# A table of mean nearest-neighbour distance, Debye temperature and longitudinal speed of sound for crystals of space group C2/m that contain sulfur

For 13 crystals of space group C2/m that contain sulfur, the mean nearest-neighbour distance, Debye temperature and longitudinal speed of sound were calculated with PET-OMAD-S. The calculations were done in UPET 0.3.1. The table shows the results.

```
crystal     mean nearest-neighbour distance (Å)  elastic Debye temperature (K)  longitudinal speed of sound (km/s)
GeSnSeS3                                  2.475                          295.4                                 4.2
ZrTiSn2S8                                 2.483                          294.7                                 4.3
AlGa2Cu3S6                                2.189                          287.1                                 5.0
Ge4Te2SeS                                 2.775                          270.2                                 4.1
TiW2SnS8                                  2.415                          266.3                                 3.7
LaAg2PS4                                  2.565                          262.4                                 4.3
TiSn3Se4S4                                2.541                          245.1                                 3.7
CdSn5S6                                   2.772                          234.1                                 4.0
Sn4TeSe2S                                 2.955                          216.0                                 3.6
Sn4Te2SeS                                 2.970                          205.0                                 3.5
SnPb5Se2S4                                2.939                          201.6                                 3.3
Pb4Te2SeS                                 3.049                          186.7                                 3.1
Pb6TeSe2S3                                2.971                          176.7                                 3.1
```

The Debye temperature and the longitudinal speed of sound seem to rise together. There may be exceptions to this. Comparing GeSnSeS3 and AlGa2Cu3S6 shows an exception. The Debye temperature is higher for GeSnSeS3 (295.4 K) than for AlGa2Cu3S6 (287.1 K). The longitudinal speed of sound, however, is lower for GeSnSeS3 (4.2 km/s) than for AlGa2Cu3S6 (5.0 km/s). Ge4Te2SeS and LaAg2PS4 also do not follow the tendency. Of the two, Ge4Te2SeS has the higher Debye temperature, 270.2 K compared with 262.4 K. Its longitudinal speed of sound, however, is lower. It is 4.1 km/s for Ge4Te2SeS and 4.3 km/s for LaAg2PS4. One element changes down its group in the series Ge4Te2SeS 270.2 K, Sn4Te2SeS 205.0 K, Pb4Te2SeS 186.7 K. Along this series, the Debye temperature drops at each step.